This table holds 15 crystals of space group P-4m2. For each one it gives the linear thermal expansion coefficient at 300 K, transverse speed of sound and elastic constant C44, as calculated with PET-OMAD-S in UPET.

| crystal | linear thermal expansion at 300 K (×10⁻⁶/K) | transverse speed of sound (km/s) | C44 (GPa) |
|---|---|---|---|
| Cd4Se3S | 3.5 | 1.654 | 21.8 |
| MgZnTe2 | 7.6 | 1.853 | 20.8 |
| B2PN | 3.2 | 7.667 | 229.1 |
| GaAl3As4 | 4.5 | 2.990 | 48.0 |
| GaInN2 | 4.4 | 3.259 | 95.1 |
| GaInAs2 | 5.3 | 2.312 | 37.7 |
| Al3InSb4 | 2.7 | 2.380 | 33.8 |
| ScAlN2 | 3.7 | 4.265 | 69.9 |
| GaAl3N4 | 3.4 | 5.257 | 157.9 |
| SiGe2Pb | 7.4 | 2.004 | 31.9 |
| ZnCd3Te4 | 5.7 | 1.639 | 22.0 |
| ZnCd2HgS4 | 4.5 | 1.890 | 28.0 |
| AlIn3As4 | 6.4 | 2.232 | 34.8 |
| Y3GaN4 | 2.5 | 2.428 | 45.8 |
| GaBSb2 | 5.4 | 2.539 | 48.0 |

In most cases, a crystal with a higher transverse speed of sound also has a higher elastic constant C44. This is a tendency, not a law. Among the departures from this tendency is MgZnTe2. Its transverse speed of sound of 1.853 km/s exceeds the 1.639 km/s of ZnCd3Te4, whereas its elastic constant C44 (20.8 GPa) is lower than the 22.0 GPa found for ZnCd3Te4. B2PN has the highest transverse speed of sound in the table, 7.667 km/s. ZnCd3Te4 has the lowest, 1.639 km/s. Split the table in two. The 5 crystals that contain nitrogen have a mean transverse speed of sound of 4.575 km/s. The remaining ones average 2.149 km/s.